# Crystals that contain oxygen: calculated transverse speed of sound and Young's modulus

The following table reports the transverse speed of sound and Young's modulus of 8 crystals that contain oxygen. All values were computed at the MACE-MPA-0 level with MACE.

```
crystal    structure  transverse speed of sound (km/s)  Young's modulus (GPa)
TiO2        P4_2/mnm                             5.003                  264.8
V2SiSnO8        Imm2                             4.476                  264.3
NaLaTi2O6     P4/mmm                             4.411                  245.3
YScSi2O7          C2                             4.181                  165.9
TaVO4           Cmmm                             3.249                  197.8
LuScO3           R3m                             3.028                  162.8
MnFeS2O8        C2/m                             2.971                   74.3
Na5In3O4      I4/mmm                             2.672                   71.6
```

There is a tendency for the Young's modulus to increase along with the transverse speed of sound: crystals with a higher transverse speed of sound mostly have a higher Young's modulus. One departure from the trend involves YScSi2O7 and TaVO4: YScSi2O7 has the higher transverse speed of sound of the two (4.181 km/s versus 3.249 km/s) but the lower Young's modulus (165.9 GPa versus 197.8 GPa). The present calculations give no indication of whether every crystal considered can be synthesised. Some exist only as hypothetical structures.